Films that contain tungsten and their calculated density of states near the Fermi level and work function

The table lists the density of states near the Fermi level and work function of 8 films that contain tungsten, calculated with optB88-vdW in CP2K. Prior to these calculations, all structures were relaxed using r2SCAN.

| crystal | crystal structure | film | DOS within 0.2 eV of the Fermi level (states/eV per atom) | work function (eV) |
|---|---|---|---|---|
| WP2(010) | C2/m | 7.9 Å | 0.52 | 5.183 |
| AgW3(010) | Immm | 6.6 Å | 1.00 | 5.176 |
| WMo2(110) | I4/mmm | 6.7 Å | 1.01 | 5.075 |
| WMoSi4(110) | P4/mmm | 6.8 Å | 0.62 | 4.535 |
| W5Mo(100) | C2/m | 4.7 Å | 1.62 | 4.460 |
| VWSi4(010) | Cmmm | 7.8 Å | 0.62 | 4.451 |
| NbWSi2Ge2(100) | C2/m | 8.1 Å | 0.56 | 4.428 |
| ZrWSi2(010) | Pmc2_1 | 10.0 Å | 0.56 | 3.784 |

The density of states near the Fermi level and the work function of these crystals do not appear to be related in any systematic way.